**Band gaps of crystals of three elements**

For 15 crystals of three elements, the band gaps given here were computed with PBE+D3, using GPAW. All structures were first relaxed with r2SCAN, and the properties were then calculated on those geometries. Unlike the other columns, the mean atomic mass comes from the formula alone and not from the calculations.

| crystal | structure | mean atomic mass (u) | band gap (eV) |
|---|---|---|---|
| KCaI3 | P4/mbm | 92.0 | 3.67 |
| CaGeO3 | R-3c | 32.1 | 3.04 |
| CaSiO3 | R-3c | 23.2 | 3.78 |
| AlCuO2 | P6_3/mmc | 30.6 | 1.94 |
| ZnSnSb2 | I-42d | 106.9 | 0.00 |
| Al3SbAs2 | P3m1 | 58.8 | 0.61 |
| Ca3LaGe8 | P-4m2 | 70.0 | 0.00 |
| LiBe2Ge2 | P4/nmm | 34.0 | 0.00 |
| CaBe2Ge2 | P4/nmm | 40.7 | 0.00 |
| In3SbAs2 | P3m1 | 102.7 | 0.00 |
| AlPO4 | P3_121 | 20.3 | 5.93 |
| MgZn2O3 | Imm2 | 33.8 | 1.51 |
| CaCO3 | R-3c | 20.0 | 5.13 |
| KBiS2 | R-3m | 78.0 | 1.42 |
| SiGeO4 | C222_1 | 27.5 | 4.51 |

Replacing one element by the next one down its group lowers the band gap at every step: CaCO3 5.13 eV, CaSiO3 3.78 eV, CaGeO3 3.04 eV. On the whole, the band gap runs against the mean atomic mass. Where the mean atomic mass is higher, the band gap is usually smaller. Compare KCaI3 with LiBe2Ge2. The former has the higher mean atomic mass, 92.0 u against 34.0 u, but its band gap is larger, 3.67 eV against 0.00 eV. The same pattern is broken again by KBiS2 and CaBe2Ge2. Here KBiS2 shows the higher mean atomic mass (78.0 u, while CaBe2Ge2 has 40.7 u), and still the band gap of KBiS2, 1.42 eV, is larger than the 0.00 eV of CaBe2Ge2. The 7 crystals that contain oxygen have a mean band gap of 3.69 eV, while the remaining ones average 0.71 eV.

The band gaps obtained with PBE+D3 are generally lower than those found by measurement.